Listed below are 16 point defects in crystals that contain oxygen. For each, the change in volume per atom and maximum gap near the Fermi level were calculated with PBEsol, using VASP 6.6.1.

| crystal | crystal structure | defect | change in volume (%) | max. gap near the Fermi level (eV) |
|---|---|---|---|---|
| Be5SO4 | R3m | Se-doped, cell of 40 atoms | 1.244 | 0.27 |
| Sr4Sb2O | I4/mmm | 12.5% Bi | -1.073 | 0.52 |
| MgZn3O4 | P3m1 | Al-doped, cell of 48 atoms | -0.041 | 0.76 |
| LiNbO2 | P6_3/mmc | Si-doped, cell of 32 atoms | 13.103 | 1.20 |
| ZnGeO3 | R3c | Ga-doped, cell of 40 atoms | 1.888 | 1.36 |
| Cs2PbO3 | Cmc2_1 | Sn-doped, cell of 36 atoms | -0.921 | 1.62 |
| TaNO | P2_1/c | S-doped, cell of 24 atoms | 4.679 | 1.62 |
| Sr2TaAlO6 | C2/m | Pb-doped, cell of 40 atoms | 5.718 | 1.92 |
| SiGeO4 | Cmmm | 12.5% N, −1% biaxial strain in the (001) plane | 0.869 | 2.11 |
| La5LuO9 | Cm | 5.56% N | 0.302 | 2.81 |
| AlGa3O6 | R3 | 8.33% Sn | 3.228 | 2.81 |
| HfO2 | Pca2_1 | 6.25% N | 0.682 | 2.95 |
| ScTaSiGeO8 | I-4m2 | Nb-doped, cell of 48 atoms | -0.019 | 3.31 |
| MgZnSi2O6 | R3 | Bi-doped, cell of 40 atoms | 7.709 | 3.35 |
| ScAlO3 | R32 | Ga-doped, cell of 40 atoms | 0.750 | 4.24 |
| BaLi2MgP2O8 | P-3 | As-doped, cell of 42 atoms | 1.471 | 4.86 |

Among these crystals, the maximum gap near the Fermi level is largest for As-doped BaLi2MgP2O8 (4.86 eV). It is smallest for Se-doped Be5SO4 (0.27 eV). The change in volume per atom varies without a clear pattern when the crystals are compared by maximum gap near the Fermi level. Nb-doped ScTaSiGeO8 and Bi-doped MgZnSi2O6 have nearly the same maximum gap near the Fermi level, at 3.31 eV and 3.35 eV. Their values of the change in volume per atom differ clearly, at -0.019 % and 7.709 %.